Calculated density, mean nearest-neighbour distance and minimum direct gap for crystals of space group C2/m

Calculated with PBE in the unnamed plane-wave code, the density, mean nearest-neighbour distance and minimum direct gap of 11 crystals of space group C2/m are collected in the table below. The mean atomic mass column is derived from each formula rather than computed.

| crystal | density (g/cm³) | mean atomic mass (u) | mean nearest-neighbour distance (Å) | minimum direct gap (eV) |
|---|---|---|---|---|
| TiZn2SnO6 | 5.2 | 39.33 | 1.954 | 2.196 |
| LiNbO3 | 3.9 | 29.57 | 1.971 | 3.782 |
| GeSn3O8 | 6.5 | 46.40 | 1.989 | 0.656 |
| KScHf2O6 | 5.5 | 53.70 | 2.073 | 4.209 |
| MgZnO2 | 5.1 | 30.42 | 2.134 | 2.235 |
| Zr2N2O | 6.1 | 45.29 | 2.149 | 2.083 |
| Cd3HgO4 | 8.7 | 75.23 | 2.177 | 0.583 |
| Sc7GaN8 | 4.6 | 31.03 | 2.232 | 1.061 |
| Sb2As2Te3S3 | 5.1 | 87.23 | 2.657 | 0.582 |
| GeSnTe2 | 6.1 | 111.63 | 3.046 | 0.272 |
| CdPb5Te6 | 7.7 | 159.50 | 3.199 | 0.954 |

The mean atomic mass and the density mostly rise together across the table. The tendency fails for Sb2As2Te3S3 and Zr2N2O. Although Sb2As2Te3S3 has the higher mean atomic mass, 87.23 u against 45.29 u, its density of 5.1 g/cm³ is lower than the 6.1 g/cm³ of Zr2N2O.

Volume per atom explains why Sb2As2Te3S3 is less dense than Zr2N2O. It is 28.637 Å³ for Sb2As2Te3S3 and 12.308 Å³ for Zr2N2O. With density defined as mean atomic mass over volume per atom, this outweighs the heavier atoms of Sb2As2Te3S3. GeSnTe2 and Cd3HgO4 form a further exception. The mean atomic mass of GeSnTe2, 111.63 u, is higher than the 75.23 u of Cd3HgO4, but its density, 6.1 g/cm³, is lower than the 8.7 g/cm³ of Cd3HgO4. Heavier atoms would raise the density of GeSnTe2, but they take up more room: 30.170 Å³ per atom for GeSnTe2, 14.432 Å³ for Cd3HgO4. As density is mean atomic mass over volume per atom, the volume wins and GeSnTe2 is less dense. The highest density in the table belongs to Cd3HgO4, at 8.7 g/cm³, and the lowest to LiNbO3, at 3.9 g/cm³.